**Results for crystals of four elements: minimum optical phonon frequency, Young's modulus and bulk modulus**

For 19 crystals of four elements, the minimum optical phonon frequency, Young's modulus and bulk modulus come from calculations with MACE-MPA-0 in MACE 0.3.16. The table collects them.

| crystal | structure | min. optical phonon at Γ (cm⁻¹) | Young's modulus (GPa) | bulk modulus (GPa) |
|---|---|---|---|---|
| Li4HgRh2Pb | R3m | 43.44 | 47 | 66.36 |
| Cd4Hg2Te5S | P3m1 | 15.53 | 33 | 34.03 |
| ZrCoMoSi2 | I-4m2 | 107.06 | 125 | 176.98 |
| CoNiPtSi6 | I4mm | 58.57 | 103 | 159.95 |
| GeSnPb5C5 | Cm | 53.71 | 90 | 75.88 |
| Sr2RuSnO6 | Fm-3m | -174.34 | 181 | 144.86 |
| Mg2InCuS4 | I-42m | 77.24 | 59 | 58.95 |
| MnWAsP | P3m1 | 134.67 | 250 | 171.13 |
| NbAg2OsO6 | R-3 | 65.37 | 156 | 169.20 |
| SrHfNi4Si4 | C2/m | 76.40 | 151 | 120.97 |
| TiNiWMo | F-43m | 121.83 | 172 | 214.70 |
| GaBSbP | P3m1 | 82.91 | 106 | 75.80 |
| KLaV2O6 | P4/mmm | -186.87 | 188 | 171.88 |
| ZrTi2MoGe4 | C2/m | 74.13 | 119 | 115.85 |
| Li6HS2I | C2 | 28.92 | 33 | 26.70 |
| AlGaSbAs | Pmm2 | 70.14 | 72 | 55.82 |
| Hf2Ti2AlN5 | Imm2 | 89.10 | 352 | 258.82 |
| Ge2SnTeSe2 | P3m1 | 44.81 | 35 | 28.69 |
| BaNb2SnO6 | P4/mmm | -36.50 | 135 | 175.01 |

Crystals with a higher bulk modulus mostly have a higher Young's modulus as well. Compare ZrCoMoSi2 with Sr2RuSnO6. The bulk modulus is 176.98 GPa for ZrCoMoSi2 and 144.86 GPa for Sr2RuSnO6. The Young's modulus is 125 GPa for ZrCoMoSi2 and 181 GPa for Sr2RuSnO6, so it is lower for the crystal with the higher bulk modulus.

A negative phonon frequency in the table is an imaginary one. It indicates that the crystal is not stable in the structure given. Some of these crystals exist only on paper. The calculations do not show whether all of them can be made.